**Sheets that contain chlorine: calculated energy above the bulk and layer spacing**

The table below lists the energy above the bulk and layer spacing of 9 sheets that contain chlorine, calculated with PET-OMat-S+D3(BJ) in UPET 0.3.1.

| crystal | form | energy above the bulk (J/m²) | layer spacing (Å) |
|---|---|---|---|
| ZrHfP2Cl2 | 2 layers | 0.40 | 5.925 |
| AlClO | 2 layers | 0.24 | 7.800 |
| YInTe2Cl2 | 2 layers | 0.22 | 6.551 |
| Cd3Br4Cl2 | 2 layers | 0.20 | 6.244 |
| CaMgCl4 | 2 layers | 0.20 | 5.834 |
| ZrCl2 | 2 layers | 0.33 | 6.454 |
| CaMg2Cl6 | 2 layers | 0.21 | 5.847 |
| CuCl | 2 layers | 0.35 | 5.621 |
| CdCl2 | 5 layers | 0.20 | 5.872 |

Across the table, the layer spacing does not follow the energy above the bulk in any obvious way.